Listed below are 6 films that contain nitrogen together with their band gap, ionisation energy and electron affinity, as obtained from calculations with LDA in CP2K. Structural relaxation had been performed separately, with HSE06, before the values reported here were computed.

| crystal | crystal structure | film | band gap (eV) | ionisation energy (eV) | electron affinity (eV) |
|---|---|---|---|---|---|
| Mg3N2(10-10) | P6_3/mmc | 9.0 Å | 0.39 | 3.7 | 3.27 |
| HC2N3(110) | Cmc2_1 | 7.7 Å | 3.11 | 7.0 | 3.85 |
| ZnAlNO(100) | Pca2_1 | 11.0 Å | 1.73 | 5.8 | 4.06 |
| Zn2GaNO2(100) | Cmc2_1 | 9.6 Å | 1.45 | 5.9 | 4.50 |
| ZrZnN2(11-20) | P3m1 | 8.2 Å | 2.11 | 4.7 | 2.63 |
| La2SeNF(110) | C2/m | 15.1 Å | 1.99 | 4.5 | 2.55 |

The ionisation energy and the electron affinity show a broad tendency to go together. Crystals with a higher ionisation energy mostly also have a larger electron affinity. A counterexample is provided by HC2N3(110) and ZnAlNO(100). The former has the higher ionisation energy, 7.0 eV as opposed to 5.8 eV, but the smaller electron affinity, 3.85 eV as opposed to 4.06 eV. The electron affinity ranges from 2.55 eV for La2SeNF(110) to 4.50 eV for Zn2GaNO2(100).